## The maximum gap near the Fermi level and maximum atomic spin moment of point defects in crystals that contain silicon

The table below collects the maximum gap near the Fermi level and maximum atomic spin moment of 12 point defects in crystals that contain silicon, all of which were calculated with PBEsol+D3 in SIESTA 5.4.2. Before these calculations were carried out, the crystal structures had been relaxed with a different method, r2SCAN.

| crystal | crystal structure | defect | max. gap near the Fermi level (eV) | max. spin moment of an atom (μB) |
|---|---|---|---|---|
| CdAg2SiS4 | Pmn2_1 | Sb-doped, cell of 32 atoms | 0.766 | 0.2 |
| Sr2SiCN4 | C2/m | B-doped, cell of 32 atoms | 1.098 | 0.4 |
| SiP | – | Si-on-P antisite (site 1 of 3), sheet, cell of 36 atoms | 1.120 | 0.6 |
| SiC | P6_3mc | 2.78% Ag | 1.227 | 0.3 |
| SiGe5N8 | Pm | Ge vacancy (site 3 of 5), cell of 27 atoms | 1.625 | 0.8 |
| Mg4Si2GeSnN8 | P1 | Sb-doped, cell of 32 atoms | 1.883 | 0.2 |
| Si3Ge3N8 | Pm | Ge vacancy (site 2 of 3), cell of 27 atoms | 2.391 | 0.9 |
| MgSiO3 | C2/c | Sb-doped, cell of 60 atoms | 2.468 | 0.3 |
| MgSiP2O8 | Amm2 | P vacancy (site 2 of 2), cell of 23 atoms | 3.225 | 0.8 |
| Li2SiO3 | Cmc2_1 | Li-on-Si antisite, cell of 48 atoms | 4.057 | 1.1 |
| Mg2SiO4 | spinel | Mg vacancy, cell of 27 atoms | 4.548 | 0.3 |
| Al2SiO5 | P-1 | Cd-doped, cell of 32 atoms | 4.577 | 0.2 |

No clear relation between the maximum gap near the Fermi level and the maximum atomic spin moment emerges from these results. The mean maximum gap near the Fermi level is 3.775 eV among the 5 crystals that contain oxygen and 1.444 eV among those that do not.